The following table gives the density, volume per atom and formation energy for 7 crystals of space group P3m1 that contain nitrogen. The values are results of PET-OMat-S calculations run in UPET. Unlike the other columns, the mean atomic mass is derived from the formula alone and not from the calculations.

| crystal | density (g/cm³) | volume per atom (Å³) | mean atomic mass (u) | formation energy (eV/atom) |
|---|---|---|---|---|
| HfTi2W3N6 | 12.18 | 10.337 | 75.8 | -0.8708 |
| HgSiN2 | 8.36 | 12.752 | 64.2 | 0.2139 |
| ZrVN2 | 6.72 | 10.511 | 42.5 | -1.3572 |
| AlMoN2 | 5.54 | 11.314 | 37.7 | -0.7052 |
| In2PN | 5.42 | 21.030 | 68.7 | 0.0652 |
| B4AsN3 | 4.39 | 7.570 | 20.0 | -0.3688 |
| Al4AsN3 | 3.46 | 13.493 | 28.1 | -0.9423 |

The density ranges from 3.46 g/cm³ for Al4AsN3 to 12.18 g/cm³ for HfTi2W3N6. Ordering the crystals by mean atomic mass shows that the density mostly follows. Those with a higher mean atomic mass usually have a higher density. Against this tendency, In2PN has a higher mean atomic mass than ZrVN2 (68.7 u and 42.5 u) but a lower density (5.42 g/cm³ and 6.72 g/cm³). Although the atoms of In2PN are heavier than those of ZrVN2, In2PN has the lower density. This follows entirely from the volume per atom, which is 21.030 Å³ for In2PN and 10.511 Å³ for ZrVN2.